# Indium-doped crystals that contain zinc: change in volume per atom, substitution energy and distance to the site's neighbours

For 8 indium-doped crystals that contain zinc, we calculated the change in volume per atom, substitution energy and distance to the site's neighbours with r2SCAN in the unnamed code, and the results are collected in the table below.

| crystal | crystal structure | defect | change in volume (%) | substitution energy (eV) | mean distance to neighbours (Å) |
|---|---|---|---|---|---|
| ZnH4SeN2 | P2_1 | In-doped, cell of 32 atoms | 6.429 | 1.65 | 2.3711 |
| MgZnO2 | P4/mmm | In-doped, cell of 32 atoms | 4.153 | 4.87 | 2.1967 |
| MgZnSi2O6 | R3 | In-doped, cell of 40 atoms | 4.066 | 6.84 | 2.0867 |
| ZnCu2GeSe4 | I-42m | In-doped, cell of 32 atoms | 2.620 | 0.80 | 2.6213 |
| ZrZn2 | cubic Laves | In-doped, cell of 24 atoms | 2.212 | 0.06 | 2.7014 |
| MgZn2S3 | R3m | In-doped, cell of 48 atoms | 1.858 | 1.93 | 2.6169 |
| Zn5CdTe5S | P3m1 | In-doped, cell of 48 atoms | 0.572 | 0.95 | 2.8706 |
| ZnHgSn2Sb4 | I-4 | In-doped, cell of 32 atoms | -0.345 | -0.21 | 2.8291 |

In-doped ZnH4SeN2 shows the largest change in volume per atom in the set, 6.429 %, and In-doped ZnHgSn2Sb4 the smallest, -0.345 %. Across the table, change in volume per atom and distance to the site's neighbours broadly move in opposite directions. For In-doped ZnH4SeN2 and In-doped MgZnSi2O6, the trend does not hold: the change in volume per atom is 6.429 % for In-doped ZnH4SeN2 and 4.066 % for In-doped MgZnSi2O6, whereas the distance to the site's neighbours is 2.3711 Å and 2.0867 Å, respectively, so the distance to the site's neighbours of In-doped ZnH4SeN2 is larger. Here, the defects carry no charge, and the energies refer to exchange of atoms with the pure elements.